The following minimum direct gap, elastic constant C44, elastic constant C12 and elastic constant C11 of 11 crystals of space group P4/mmm were calculated with VASP 6.6.1 at the PBEsol level.

```
crystal      minimum direct gap (eV)  C44 (GPa)  C12 (GPa)  C11 (GPa)
YScAl2O6                        2.51      129.0        123     406.97
Ca2TiSiO6                       2.43      135.3        118     365.21
SrTiAl2O6                       0.88      119.3        142     363.83
BaHf2SnO6                       3.14       72.7         96     346.09
HfSnPb2O6                       2.44       75.8         94     320.88
Rb2MgZnF6                       5.80       43.6         50     128.89
RbAg3IBrCl2                     2.03        3.5         32      80.06
CsGeI2F                         0.52       14.5          6      58.42
NaAgCl2                         3.27        9.7         38      56.44
K4HF3                           4.17       12.6         23      48.53
Rb4KNaAu2O2                     0.43        9.5          6      42.33
```

As a rule, though not strictly, elastic constants C12 and elastic constants C11 rise together in this table. The tendency does not hold for K4HF3 and CsGeI2F. With a higher elastic constant C12 (23 GPa against 6 GPa), K4HF3 still has a lower elastic constant C11 (48.53 GPa against 58.42 GPa). The mean elastic constant C12 is 96 GPa for the 6 crystals that contain oxygen and 30 GPa for all others.